Comparing mean nearest-neighbour distance and electron affinity in films with (10-10) faces that contain arsenic

Each row is one of 11 films with (10-10) faces that contain arsenic, with its mean nearest-neighbour distance and electron affinity as calculated with PBEsol in VASP.

| crystal | crystal structure | film | mean nearest-neighbour distance (Å) | electron affinity (eV) |
|---|---|---|---|---|
| Al6SbAs5(10-10) | P31m | 6.1 Å | 2.45 | 4.55 |
| Ga2SbAs(10-10) | – | 8 Å, As at the surface | 2.49 | 4.45 |
| Ga5InAs6(10-10) | P31m | 18.2 Å | 2.45 | 4.13 |
| InAs(10-10) | wurtzite | 7.5 Å | 2.60 | 4.13 |
| Al4As3P(10-10) | – | 14 Å, P at the surface | 2.40 | 4.00 |
| GaAs(10-10) | – | 10 Å, As at the surface | 2.42 | 3.97 |
| Ga3SbAs2(10-10) | – | 10 Å, Sb at the surface | 2.47 | 3.95 |
| Al4SbAs3(10-10) | – | 14 Å, Sb at the surface | 2.47 | 3.87 |
| Ga3AsP2(10-10) | – | 10 Å, As at the surface | 2.35 | 3.86 |
| Li6SbAs(10-10) | R-3m | 6.5 Å | 2.52 | 2.87 |
| NaSrAs(10-10) | P-62m | 20.2 Å | 3.01 | 2.29 |

Of all the crystals here, Al6SbAs5(10-10) gives the largest electron affinity, 4.55 eV, and NaSrAs(10-10) the smallest electron affinity, 2.29 eV. Sorting these crystals by electron affinity tells us nothing clear about their mean nearest-neighbour distance.